### Formation energy, volume per atom and density of crystals of space group C2/m

We calculated the formation energy, volume per atom and density of 9 crystals of space group C2/m with PBE, using VASP 6.6.1. The results are listed below. Unlike the other columns, the mean atomic mass is fixed by the formula alone.

| crystal | formation energy (eV/atom) | volume per atom (Å³) | mean atomic mass (u) | density (g/cm³) |
|---|---|---|---|---|
| Pb4SeS3 | -0.5469 | 27.80 | 125 | 7.495 |
| NbAs2 | -0.5388 | 18.37 | 81 | 7.313 |
| La2O3 | -3.4414 | 16.91 | 65 | 6.399 |
| Li2Au3H6 | 0.0270 | 12.52 | 56 | 7.364 |
| Y6ScInN8 | -1.4782 | 14.13 | 50 | 5.915 |
| Ca2HfTeO6 | -2.5532 | 13.76 | 48 | 5.818 |
| LiInO | -1.0792 | 16.94 | 46 | 4.502 |
| Ca2ZrTiO6 | -3.2184 | 12.42 | 32 | 4.215 |
| YSc2Al2N5 | -1.4394 | 11.05 | 30 | 4.549 |

The density is highest for Pb4SeS3, at 7.495 g/cm³, and lowest for Ca2ZrTiO6, at 4.215 g/cm³. Compared pair by pair, the crystal whose mean atomic mass is higher usually has the higher density too. NbAs2 and Li2Au3H6 go against this tendency. NbAs2 has the higher mean atomic mass (81 u against 56 u), yet its density is lower: 7.313 g/cm³ against 7.364 g/cm³. For the 4 entries that contain oxygen, the mean density comes to 5.233 g/cm³. The other entries average 6.527 g/cm³.